Calculated Fermi velocity, density of states near the Fermi level and degree of spin polarisation near the Fermi level of crystals with the Heusler structure

We calculate the Fermi velocity, density of states near the Fermi level and degree of spin polarisation near the Fermi level of 15 crystals with the Heusler structure with WC, using FLEUR MaX-R8.1, and collect the results in the table below. The crystal structures used here are relaxed beforehand with PBE. The formula gives the mean atomic mass, so no calculation enters it.

| crystal | mean Fermi velocity (×10⁵ m/s) | DOS within 0.2 eV of the Fermi level (states/eV per atom) | mean atomic mass (u) | degree of spin polarisation (%) |
|---|---|---|---|---|
| CrCo2Si | 1.94 | 0.556 | 49.49 | 99.0 |
| AlFe2W | 1.85 | 0.804 | 80.63 | 88.9 |
| Sr2NdIn | 0.53 | 5.036 | 108.58 | 87.9 |
| AlFe2Mo | 1.80 | 0.908 | 58.66 | 84.0 |
| Sr2SmIn | 0.69 | 3.437 | 110.11 | 82.7 |
| VCo2Sn | 1.61 | 0.972 | 71.88 | 79.0 |
| Mn2AlW | 2.29 | 0.787 | 80.17 | 67.2 |
| TiAl2Pt | 2.85 | 0.695 | 74.23 | 63.5 |
| VNi2Sb | 2.02 | 1.081 | 72.52 | 58.9 |
| GaFe2Co | 2.74 | 1.136 | 60.09 | 58.1 |
| VNi2Sn | 1.95 | 1.223 | 71.76 | 48.3 |
| TiCo2Mo | 2.95 | 0.806 | 65.42 | 37.2 |
| VCo2Si | 1.90 | 0.976 | 49.22 | 36.7 |
| MnNi2Sb | 4.32 | 0.587 | 73.52 | 10.8 |
| MnRh2Sn | 4.12 | 0.502 | 94.87 | 9.7 |

The table places CrCo2Si at one end of the degree of spin polarisation near the Fermi level range, with 99.0 %, and MnRh2Sn at the other, with 9.7 %. Most crystals that have a higher Fermi velocity show a lower degree of spin polarisation near the Fermi level. One departure is seen for TiAl2Pt, whose Fermi velocity of 2.85 ×10⁵ m/s is higher than the 1.90 ×10⁵ m/s of VCo2Si, while its degree of spin polarisation near the Fermi level of 63.5 % is higher than the 36.7 % of VCo2Si. The tendency also fails for CrCo2Si and Sr2SmIn. CrCo2Si reaches a higher Fermi velocity than Sr2SmIn, 1.94 ×10⁵ m/s against 0.69 ×10⁵ m/s, and still ends up with a higher degree of spin polarisation near the Fermi level: 99.0 % compared with 82.7 %. CrCo2Si and VNi2Sn have nearly the same Fermi velocity (1.94 ×10⁵ m/s and 1.95 ×10⁵ m/s), but clearly different degrees of spin polarisation near the Fermi level (99.0 % and 48.3 %).